## Calculated band gap, effective hole mass and density for crystals that contain zinc

The 9 crystals that contain zinc in the table come with their band gap, effective hole mass and density. These are PBE results from CP2K 2026.2.

| crystal | band gap (eV) | hole mass (mₑ) | density (g/cm³) |
|---|---|---|---|
| V2ZnCdO7 (C2/m) | 2.16 | 2.621 | 4.327 |
| Mg4ZnCdO6 (P-3m1) | 1.90 | 1.351 | 4.842 |
| ZnGeO2 (Pmn2_1) | 1.75 | 1.291 | 5.144 |
| KLaZnH6 (P3m1) | 1.43 | 0.363 | 4.052 |
| ZrZnCu2S4 (I-42m) | 1.01 | 1.980 | 4.195 |
| MgZnCdO3 (Cm) | 0.88 | 0.590 | 4.971 |
| ZnSnP2 (I-42d) | 0.67 | 0.130 | 4.343 |
| ZnCdSe2 (P3m1) | 0.59 | 0.203 | 5.187 |
| Zn3Hg2SeS4 (Imm2) | 0.37 | 0.161 | 5.681 |

A larger effective hole mass mostly goes with a larger band gap here. The tendency does not hold for ZrZnCu2S4 compared with ZnGeO2. ZrZnCu2S4 has the larger effective hole mass, 1.980 mₑ against 1.291 mₑ. Its band gap of 1.01 eV is still smaller than the 1.75 eV of ZnGeO2. The effective hole mass ranges from 0.130 mₑ for ZnSnP2 to 2.621 mₑ for V2ZnCdO7. PBE usually underestimates band gaps relative to measurements.